Table of band gaps for crystals of space group P4/nmm

We calculated the band gaps of 9 crystals of space group P4/nmm with HSE06@PBE, using GPAW 26.7.0, and collected the results in this table. For the structures, we relied on a prior relaxation with PBEsol. The mean atomic mass isn't a calculated result. It follows directly from the formula.

| crystal | band gap (eV) | mean atomic mass (u) |
|---|---|---|
| LiBeAs | 1.6 | 30 |
| LiBeSb | 1.1 | 46 |
| LaClO | 6.2 | 63 |
| SrLi2TaNbO7 | 3.6 | 41 |
| BaSrZrSnO6 | 4.2 | 53 |
| BaAgTeF | 2.6 | 98 |
| SrIF | 5.5 | 78 |
| ZnPbPF | 0.7 | 81 |
| NbNO5 | 4.1 | 27 |

The largest band gap in the table belongs to LaClO, at 6.2 eV, and the smallest band gap belongs to ZnPbPF, at 0.7 eV. The band gap doesn't follow the mean atomic mass in any obvious pattern across this table. The mean band gap is 4.5 eV across the 4 crystals that contain oxygen, compared with 2.3 eV across the others.